# Crystals of space group P-62m that contain germanium: density, formation energy and mean nearest-neighbour distance

The table lists the density, formation energy and mean nearest-neighbour distance of 8 crystals of space group P-62m that contain germanium, calculated with PBEsol in Quantum ESPRESSO. Unlike the other columns, the mean atomic mass comes from the formula, not from the calculations.

```
crystal   density (g/cm³)  mean atomic mass (u)  formation energy (eV/atom)  mean nearest-neighbour distance (Å)
Ta3V7Ge6             9.64                  83.5                     −0.4253                                2.505
Ni2Ge                9.12                  63.3                     −0.3499                                2.366
MnRhGe               8.94                  76.8                     −0.3507                                2.502
TiPdGe               8.24                  75.6                     −0.7548                                2.550
FeRhGe               9.34                  77.1                     −0.2262                                2.459
TiMoGe               7.80                  72.1                     −0.4574                                2.576
Pt2Ge               16.92                 154.3                     −0.3763                                2.482
Pd2Ge               10.71                  95.2                     −0.5849                                2.521
```

As a tendency, the formation energy is lower where the mean nearest-neighbour distance is larger. An exception: MnRhGe has a larger mean nearest-neighbour distance than Pt2Ge (2.502 Å against 2.482 Å), and still its formation energy of −0.3507 eV/atom is higher than that of Pt2Ge, −0.3763 eV/atom. Of these, TiMoGe has the largest mean nearest-neighbour distance (2.576 Å) and Ni2Ge the smallest mean nearest-neighbour distance (2.366 Å).